## Crystals that contain lead: density and transverse speed of sound

The table lists density and transverse speed of sound for 8 crystals that contain lead. All values were calculated with r2SCAN+rVV10 in VASP.

```
crystal    structure  density (g/cm³)  transverse speed of sound (km/s)
PbAs2O6        P-31m            6.635                              3.10
HgPbTe2       P4/mmm            8.838                              1.40
BaPbBi2       P4/mmm            9.486                              1.37
SrTi2PbO6      Fm-3m            6.720                              4.12
Si7Pb          I-42m            3.815                              3.82
Ba2ZrPbO6       I4/m            7.348                              3.11
PbS        NiAs type            7.470                              1.92
Sc3PbB         Pm-3m            5.754                              3.56
```

Compare transverse speed of sound and density. In most cases, the crystal with the higher transverse speed of sound has the lower density. SrTi2PbO6 and Sc3PbB are one exception. The transverse speed of sound of SrTi2PbO6 is higher (4.12 km/s against 3.56 km/s). But its density is higher (6.720 g/cm³ against 5.754 g/cm³). The highest transverse speed of sound in the table belongs to SrTi2PbO6. The lowest belongs to BaPbBi2.